# Films with (0001) faces that contain oxygen: mean nearest-neighbour distance and surface energy

The table below lists the mean nearest-neighbour distance and surface energy of 8 films with (0001) faces that contain oxygen, as calculated with SevenNet-0+D3(BJ) in SevenNet.

| crystal | crystal structure | film | mean nearest-neighbour distance (Å) | surface energy (J/m²) |
|---|---|---|---|---|
| SiO2(0001) | P3_221 | 7.3 Å | 1.59 | 2.4 |
| GeO2(0001) | P3_221 | 5.7 Å | 1.71 | 1.8 |
| Al2O3(0001) | R-3c | 6.6 Å | 1.78 | 1.9 |
| Ga2O3(0001) | R-3c | 4.5 Å | 1.83 | 1.3 |
| SnO2(0001) | P3_221 | 10.4 Å | 1.96 | 0.9 |
| GaInO3(0001) | R-3 | 18.8 Å | 2.00 | 1.3 |
| In2O3(0001) | R-3c | 7.4 Å | 2.08 | 1.2 |
| Gd2O3(0001) | P-3m1 | 5.8 Å | 2.31 | 1.1 |

A higher surface energy tends to go with a smaller mean nearest-neighbour distance in this table. An exception is found in In2O3(0001) and SnO2(0001): In2O3(0001) has the higher surface energy of the two (1.2 J/m² against 0.9 J/m²), yet its mean nearest-neighbour distance is larger than that of SnO2(0001) (2.08 Å against 1.96 Å).